The following 13 crystals with the spinel structure are listed with their volume per atom and net spin moment per atom, as calculated with PBEsol in the program VASP.

```
crystal   volume per atom (Å³)  net moment per atom (μB)
Fe2GeC4                  9.692                       0.4
Ti2FeO4                 10.597                       0.4
V2CuS4                  16.330                       0.4
Ti2MnO4                 10.833                       0.5
GeNi2O4                  9.844                       0.6
Mn2ZnS4                 16.003                       0.6
Cr2NiS4                 15.524                       0.6
ZnCr2S4                 17.222                       0.9
ZnCr2Se4                20.195                       0.9
Cr2CdSe4                21.793                       0.9
MgCr2S4                 18.243                       0.9
MnFe2O4                  9.612                       1.0
GeFe2O4                 10.367                       1.1
```

The volume per atom does not follow the net spin moment per atom in any clear way for these crystals.